The band gap and ionisation energy of films that contain zinc as calculated

Below are 6 films that contain zinc with their band gap and ionisation energy. All values are calculated, with optB86b-vdW in VASP 6.6.1. The crystal structures come from an earlier relaxation with PBE.

\begin{tabular}{lrrrr}
\hline
crystal & crystal structure & film & band gap (eV) & ionisation energy (eV) \\
\hline
ZnSiAsP(11-20) & – & 8 Å, As at the surface & 0.2 & 5.1 \\
ZnGeAsP(11-20) & R3m & 8.0 Å & 0.3 & 5.1 \\
CaZn2Sb2(10-11) & P-3m1 & 13.8 Å & 0.3 & 4.1 \\
ZnGeP2(110) & I-42d & 9.7 Å & 0.8 & 5.5 \\
ZnGeAs2(110) & I-42d & 4.1 Å & 1.0 & 5.5 \\
ZnBeO2(11-20) & P3m1 & 5.9 Å & 2.5 & 6.3 \\
\hline
\end{tabular}

I find that a larger band gap usually goes with a higher ionisation energy here. The tendency does not hold for CaZn2Sb2(10-11) and ZnSiAsP(11-20). The band gap of CaZn2Sb2(10-11) is larger (0.3 eV against 0.2 eV), but its ionisation energy (4.1 eV) is lower than that of ZnSiAsP(11-20) (5.1 eV). Of the crystals listed, ZnBeO2(11-20) has the largest band gap (2.5 eV) and ZnSiAsP(11-20) the smallest band gap (0.2 eV).